Effective hole mass and band gap for a set of crystals that contain indium

For 11 crystals that contain indium, the table gives effective hole mass and band gap as calculated with SCAN in VASP. The structures were relaxed beforehand with PBEsol.

| crystal | hole mass (mₑ) | band gap (eV) |
|---|---|---|
| Al2Ga2InSb5 (Imm2) | 0.078 | 0.42 |
| InCuSn2P4 (I-4) | 0.106 | 0.47 |
| Al2GaIn2Sb5 (Cm) | 0.079 | 0.50 |
| GaIn2BN4 (P3m1) | 0.332 | 0.66 |
| AlGaIn2S6 (P-6m2) | 1.095 | 0.80 |
| AlGa3In2N6 (Cm) | 0.468 | 1.26 |
| ScAl2In3N6 (Cm) | 1.171 | 1.57 |
| AlGa9In2N12 (P31m) | 0.476 | 1.81 |
| Al2GaIn2P5 (Cm) | 0.278 | 1.85 |
| ScGaInN3 (P3m1) | 0.646 | 2.06 |
| Y2GaInO6 (P-6m2) | 1.181 | 2.80 |

At 1.181 mₑ, the effective hole mass of Y2GaInO6 is the largest in the table. At 0.078 mₑ, that of Al2Ga2InSb5 is the smallest. Band gap and effective hole mass tend to rise together, with a larger band gap mostly paired with a larger effective hole mass. Compare Al2GaIn2P5 with AlGaIn2S6: band gap 1.85 eV against 0.80 eV, effective hole mass 0.278 mₑ against 1.095 mₑ. The band gap of Al2GaIn2P5 is larger, and still its effective hole mass is smaller.